**Crystals of space group P2/m that contain gold: Young's modulus, longitudinal speed of sound and volume per atom from calculations**

The table below lists 10 crystals of space group P2/m that contain gold with their Young's modulus, longitudinal speed of sound and volume per atom. All of these values come from MACE-MPA-0 calculations run in MACE.

```
crystal,Young's modulus (GPa),longitudinal speed of sound (km/s),volume per atom (Å³)
CuAuSnBi,51.9,2.9,22.866
CoAgAu2Sn4,64.1,3.3,21.925
Cu3AuSn4,59.2,3.4,20.550
CoCu2AuSn4,79.5,3.6,19.846
AgAu2Pt,95.8,3.4,17.265
LiAu2Pt,91.9,3.3,16.465
AgAuRh2,164.7,4.3,15.873
NiAu2Pt,117.8,3.7,15.770
Ni2AgAu,132.9,4.1,14.598
In4Co7Au,123.9,4.4,14.486
```

The volume per atom spans from 14.486 Å³ for In4Co7Au up to 22.866 Å³ for CuAuSnBi. If you sort by volume per atom, the Young's modulus tends to drop as you go along. It is a tendency, not a strict rule. One pair that breaks the pattern is AgAuRh2 and In4Co7Au. The volume per atom of AgAuRh2 is 15.873 Å³ and that of In4Co7Au is 14.486 Å³, yet the Young's modulus of AgAuRh2, 164.7 GPa, is higher than the 123.9 GPa of In4Co7Au. If we split the table, the 4 crystals that contain tin average 21.297 Å³ in volume per atom, and the others average 15.743 Å³.